For 10 crystals of space group R-3m I calculated the formation energy, elastic constant C33 and shear modulus with r2SCAN, using the unnamed plane-wave code. The results are in the table. The mean atomic mass in the table is not a calculated result. It follows from the formula.

\begin{tabular}{lrrrr}
\hline
crystal & mean atomic mass (u) & formation energy (eV/atom) & C33 (GPa) & shear modulus (GPa) \\
\hline
LaY4N5 & 56.5 & -1.86 & 324 & 111.75 \\
Sn2SeS3 & 68.8 & -0.49 & 95 & 28.04 \\
ZrTaSi2 & 82.1 & -0.42 & 184 & 63.68 \\
MgSn2As2 & 82.3 & -0.27 & 71 & 30.21 \\
MgSn2P2 & 64.7 & -0.25 & 75 & 32.15 \\
HfZn3Ga3 & 83.4 & -0.19 & 153 & 51.73 \\
Pt4GeTe5 & 149.1 & -0.16 & 136 & 43.57 \\
HfZn3Al3 & 65.1 & -0.15 & 155 & 55.45 \\
Nb2Mo3 & 94.7 & -0.12 & 303 & 88.52 \\
AlAg & 67.4 & -0.02 & 202 & 28.24 \\
\hline
\end{tabular}

LaY4N5 has the highest elastic constant C33 in the table, 324 GPa, and MgSn2As2 has the lowest elastic constant C33, 71 GPa. As a rule in this table, a higher shear modulus goes together with a higher elastic constant C33.

An exception is HfZn3Ga3: its shear modulus is higher than that of AlAg (51.73 GPa against 28.24 GPa), yet its elastic constant C33 is lower (153 GPa against 202 GPa). The 3 crystals that contain tin have a mean elastic constant C33 of 80 GPa, the others one of 208 GPa.